The table holds calculated mean nearest-neighbour distance, minimum optical phonon frequency and shear modulus for 6 crystals of space group C2/m. All runs used PBE in GPAW.

\begin{tabular}{lrrr}
\hline
crystal & mean nearest-neighbour distance (Å) & min. optical phonon at Γ (cm⁻¹) & shear modulus (GPa) \\
\hline
K5Br2Cl3 & 3.2084 & 52.11 & 8.64 \\
CsRbLu2Se4 & 3.0151 & 51.57 & 22.56 \\
TlBiSeS & 2.9821 & 33.73 & 20.49 \\
TaNbGa6 & 2.7080 & 82.81 & 84.28 \\
Cu2PdPt & 2.6625 & 105.71 & 64.83 \\
KYC4 & 1.7644 & 96.90 & 18.46 \\
\hline
\end{tabular}

I find the largest mean nearest-neighbour distance for K5Br2Cl3 (3.2084 Å) and the smallest for KYC4 (1.7644 Å). Where the mean nearest-neighbour distance is larger, the minimum optical phonon frequency is usually lower. K5Br2Cl3 and TlBiSeS do not fit the tendency. With 3.2084 Å against 2.9821 Å, K5Br2Cl3 has the larger mean nearest-neighbour distance, while its minimum optical phonon frequency of 52.11 cm⁻¹ is higher than the 33.73 cm⁻¹ of TlBiSeS.